## Computed lattice parameter a, effective electron mass and density of crystals of space group I-4 that contain nitrogen

For 6 crystals of space group I-4 that contain nitrogen, the lattice parameter a, effective electron mass and density given here were obtained from calculations with PBE, performed in CP2K 2026.2.

```
crystal    a (Å)  electron mass (mₑ)  density (g/cm³)
Mg2SiSnN4  4.777               0.251            4.119
HfSi4GeN8  6.770               0.466            5.158
Ge5SnN8    7.002               0.164            5.686
HfGe5N8    7.047               0.204            6.243
Hf5SiN8    7.406               1.483            9.430
Hf5GeN8    7.420               0.658            9.832
```

Among the crystals in the table, Hf5GeN8 has the largest lattice parameter a, at 7.420 Å, and Mg2SiSnN4 has the smallest lattice parameter a, at 4.777 Å. The sequence of the crystals is identical whether they are ordered by density or by lattice parameter a. On average, the lattice parameter a is 6.318 Å for the 3 crystals that contain silicon and 7.156 Å for the others.